# Calculated formation energy, mean nearest-neighbour distance and density of crystals that contain gold

This exercise uses calculated data for 15 crystals that contain gold. The table gives formation energy, mean nearest-neighbour distance and density, obtained with PET-OMAD-S in UPET. The mean atomic mass is not a calculated result. It follows directly from the chemical formula.

| crystal | formation energy (eV/atom) | mean nearest-neighbour distance (Å) | density (g/cm³) | mean atomic mass (u) |
|---|---|---|---|---|
| CuAu4 (C2/m) | -0.011 | 2.69 | 17.761 | 170 |
| InAuSn (R-3m) | -0.203 | 2.83 | 9.924 | 144 |
| Cu2AuSn3 (C2/m) | -0.114 | 2.63 | 9.581 | 113 |
| Li4Au2GePb (R3m) | -0.450 | 2.64 | 8.966 | 88 |
| AuSn2 (Pbca) | -0.173 | 2.74 | 10.067 | 145 |
| RbAuH2S2 (Pm) | -0.364 | 1.83 | 4.572 | 58 |
| GaAuSnS4 (I-4) | -0.382 | 2.34 | 5.316 | 73 |
| AlAu2 (I4/mmm) | -0.348 | 2.72 | 14.475 | 140 |
| CaAuGe (P-62m) | -0.653 | 2.77 | 8.467 | 103 |
| LiAuSn2 (P-3m1) | -0.310 | 2.73 | 8.341 | 110 |
| Au2SiSbP (Amm2) | 0.212 | 2.42 | 9.030 | 115 |
| LaAu2Si2 (I4/mmm) | -0.706 | 2.61 | 10.277 | 118 |
| CuAu2 (P6_3/mmc) | 0.005 | 2.60 | 16.573 | 152 |
| Ba2AuSbS4 (Pmmm) | -0.936 | 2.72 | 5.340 | 90 |
| YAu2 (I4/mmm) | -0.872 | 2.98 | 13.270 | 161 |

Look at the column for the density. Its largest entry, 17.761 g/cm³, is that of CuAu4. Its smallest entry, 4.572 g/cm³, is that of RbAuH2S2. A tendency appears when we sort by the density. As the density becomes higher, the mean atomic mass mostly becomes higher. Li4Au2GePb and LiAuSn2 run against this tendency. Although Li4Au2GePb has the higher density (8.966 g/cm³, compared with 8.341 g/cm³ for LiAuSn2), its mean atomic mass of 88 u is lower than the 110 u of LiAuSn2. Compare LiAuSn2 with Li4Au2GePb. The atoms of LiAuSn2 are heavier, yet LiAuSn2 is the less dense crystal. Its volume per atom is 21.96 Å³, while that of Li4Au2GePb is 16.24 Å³. Since density is mass over volume per atom, the larger volume explains the result. Next, compare AlAu2 with AuSn2. This comparison also goes against the tendency. The density is 14.475 g/cm³ for AlAu2 and 10.067 g/cm³ for AuSn2, so the density of AlAu2 is higher. The mean atomic mass is 140 u for AlAu2 and 145 u for AuSn2. Thus the mean atomic mass of AlAu2 is lower than that of AuSn2. Why is AuSn2 less dense than AlAu2? It is not because its atoms are lighter, since they are heavier. Its atoms simply occupy more space: 23.88 Å³ for AuSn2 against 16.09 Å³ for AlAu2. That difference in volume accounts for the lower density. Split the table into two groups. The 3 crystals that contain sulfur have a mean density of 5.076 g/cm³. The others have a mean of 11.394 g/cm³.